**Density, formation energy and volume per atom of crystals of space group P3m1**

For 20 crystals of space group P3m1, the density, formation energy and volume per atom were calculated with PW91, using SIESTA, and the results are collected in the following table. The column with the mean atomic mass requires no calculation, since it is determined by the formula alone.

```
crystal,density (g/cm³),formation energy (eV/atom),volume per atom (Å³),mean atomic mass (u)
Cu2AgSb,8.44,0.19,17.54,89.2
AlInNi2Cu2,7.60,0.11,14.07,64.4
InCu2Ag,9.03,0.08,16.08,87.4
Ge5Sn7,5.21,0.08,31.73,99.5
VSiC2,3.82,-0.03,11.19,25.8
Al3CuAg,4.98,-0.05,16.83,50.5
AlGaBiSb,5.54,-0.07,32.02,106.9
AlGaInSb3,4.90,-0.16,32.56,96.1
AlInSbAs,4.66,-0.26,30.16,84.6
ScGaSb2,4.47,-0.29,33.28,89.5
AlGaAsN,4.44,-0.34,17.34,46.4
Hg2SeS,7.62,-0.40,27.91,128.1
MgGeN2,4.12,-0.50,12.60,31.2
Cd3TeSeS,5.21,-0.55,30.57,96.0
Mg4As2S,2.36,-0.62,28.09,39.9
HfRuN,11.91,-0.64,13.65,97.9
HfWN,15.04,-0.81,13.85,125.4
MgCd2S3,3.85,-1.03,24.84,57.6
HfTiCN,9.35,-1.30,11.20,63.1
Sc2Al3GaN6,4.60,-1.46,9.77,27.1
```

Of the crystals listed, HfWN has the highest density, 15.04 g/cm³, and Mg4As2S the lowest, 2.36 g/cm³. A tendency can be seen in the table: a higher mean atomic mass mostly comes with a higher density. Not every pair follows this pattern. For AlGaInSb3 the mean atomic mass is 96.1 u and for HfTiCN it is 63.1 u, so AlGaInSb3 has the higher mean atomic mass, yet the density of AlGaInSb3, 4.90 g/cm³, is lower than the 9.35 g/cm³ of HfTiCN. The volume per atom of AlGaInSb3 is 32.56 Å³, whereas that of HfTiCN is 11.20 Å³. This difference outweighs the heavier atoms of AlGaInSb3 and makes it the less dense crystal. Of the crystals in the table, 3 contain hafnium. Their mean density is 12.10 g/cm³, and that of the others 5.34 g/cm³. The densities given here are expected to be slightly too low, since PW91 usually gives volumes slightly larger than measured.